# Electron affinity and minimum direct gap for a set of films with (100) faces

The following values of electron affinity and minimum direct gap were calculated for 18 films with (100) faces with PBE0@PBE, using GPAW 26.7.0. The calculations used structures previously relaxed with PBE.

\begin{tabular}{lrrrr}
\hline
crystal & crystal structure & film & electron affinity (eV) & minimum direct gap (eV) \\
\hline
Al2Ga3As5(100) & Imm2 & 6.1 Å & 4.34 & 1.827 \\
AlGa2P2N(100) & Imm2 & 5.5 Å & 4.15 & 1.786 \\
In2SeS(100) & Pmn2\_1 & 8.2 Å & 3.90 & 2.835 \\
NaAuO2(100) & C2/m & 6.0 Å & 3.76 & 4.008 \\
AlGa2As3(100) & Imm2 & 10.2 Å & 3.60 & 2.574 \\
In5AsP4(100) & Imm2 & 8.5 Å & 3.60 & 2.286 \\
Al3Ga2As5(100) & – & 8 Å, As at the surface & 3.51 & 2.443 \\
NaBiSeS(100) & Pmn2\_1 & 8.4 Å & 3.49 & 1.940 \\
SiGe6(100) & C2/m & 16.3 Å, H-capped & 3.23 & 2.074 \\
AlGa4As5(100) & I-4 & 18.2 Å & 3.10 & 2.086 \\
SiGe(100) & C2/m & 11.9 Å, H-capped & 2.90 & 2.237 \\
SiGe5(100) & Imm2 & 8.1 Å, H-capped & 2.87 & 2.529 \\
SrZnPF(100) & P4/nmm & 4.0 Å & 2.57 & 2.814 \\
Si2CN4(100) & Aea2 & 8.3 Å & 2.01 & 5.848 \\
MgSiN2(100) & Pna2\_1 & 10.6 Å & 1.94 & 4.262 \\
Al2O3(100) & C2/m & 11.6 Å & 1.88 & 6.952 \\
BaBrCl(100) & P4/nmm & 12.3 Å & 1.84 & 6.720 \\
BaLaGaO4(100) & I4mm & 4.0 Å & 1.14 & 4.749 \\
\hline
\end{tabular}

At 4.34 eV, the electron affinity of Al2Ga3As5(100) is the largest in the set. That of BaLaGaO4(100), 1.14 eV, is the smallest. As a rule, though with exceptions, the crystals with a larger electron affinity have a smaller minimum direct gap.

The tendency does not hold for In2SeS(100) and AlGa4As5(100). Although In2SeS(100) has the larger electron affinity, 3.90 eV compared with 3.10 eV, its minimum direct gap of 2.835 eV is larger than the 2.086 eV of AlGa4As5(100). One more deviation occurs between NaAuO2(100) and SiGe(100). Despite the larger electron affinity of NaAuO2(100) (3.76 eV, compared with 2.90 eV for SiGe(100)), its minimum direct gap is larger: 4.008 eV against 2.237 eV. For the 5 crystals that contain arsenic, the mean electron affinity is 3.63 eV. For the remaining crystals it is 2.74 eV.